This table holds calculated bulk modulus and mean nearest-neighbour distance for 16 crystals that contain sulfur. The calculations were done in the unnamed code at the rVV10 level. The mean atomic mass column needs no calculation, since it follows from the formula alone.

```
crystal       structure  bulk modulus (GPa)  mean nearest-neighbour distance (Å)  mean atomic mass (u)
CS2              rutile                   8                                1.563                 25.38
CrCo2S4           P-42m                  37                                2.168                 42.59
SiGe3S8           I-42m                  35                                2.233                 41.87
Cr2SiGeS6            R3                  43                                2.272                 39.71
TaNbS4            P-3m1                  53                                2.502                 67.02
NbS2               Cmcm                  52                                2.504                 52.34
WMoSe2S2           P3m1                  55                                2.505                 83.64
TiSn2TeSeS4          Cm                  31                                2.573                 68.90
GeSnSeS3           P3m1                  37                                2.581                 61.08
Hg3BiSbS2Cl8         Cm                  30                                2.588                 85.35
GeSnSeS              Pm                  30                                2.617                 75.59
ZrHf2Se4S2           Cm                  36                                2.629                 92.02
InSbS              C2/m                  20                                2.679                 89.55
CdGeS2           P4/mmm                  68                                2.757                 62.29
BiSb3Se4S2           Pm                  36                                2.830                 95.43
Sb4Te4SeS          P2/m                  36                                3.018                110.85
```

The bulk modulus ranges from 8 GPa for CS2 to 68 GPa for CdGeS2. Sorting the crystals by bulk modulus does not bring the mean atomic mass into any recognisable order.